Below are mean nearest-neighbour distance and minimum direct gap for 10 crystals of four elements. Every value comes from PBE calculations done in CP2K 2026.2.

| crystal | structure | mean nearest-neighbour distance (Å) | minimum direct gap (eV) |
|---|---|---|---|
| ZrSiGe2O8 | Pmmm | 1.905 | 0.943 |
| Y2VInO7 | Cm | 1.931 | 3.060 |
| AlInCdO4 | R3m | 2.021 | 1.028 |
| TiSiPb2O6 | Fm-3m | 2.041 | 1.691 |
| LaNbPb2O6 | Amm2 | 2.092 | 2.872 |
| Si3Ge3SnC | Cm | 2.203 | 0.311 |
| GaIn3AsP3 | Pmm2 | 2.515 | 0.154 |
| ZnCdTeSe | I-4m2 | 2.626 | 0.234 |
| SnPb2TeS2 | I4mm | 2.863 | 0.928 |
| K6SbPTe8 | Amm2 | 2.971 | 0.173 |

Of all entries, Y2VInO7 comes out with the largest minimum direct gap (3.060 eV) and GaIn3AsP3 with the smallest minimum direct gap (0.154 eV). Crystals with a larger mean nearest-neighbour distance tend to have a smaller minimum direct gap, though not in every case. Compared with ZrSiGe2O8, LaNbPb2O6 has a larger mean nearest-neighbour distance, 2.092 Å against 1.905 Å, and nevertheless a larger minimum direct gap, 2.872 eV against 0.943 eV. Those that contain oxygen, 5 in number, average a minimum direct gap of 1.919 eV. For the other crystals the mean is 0.360 eV.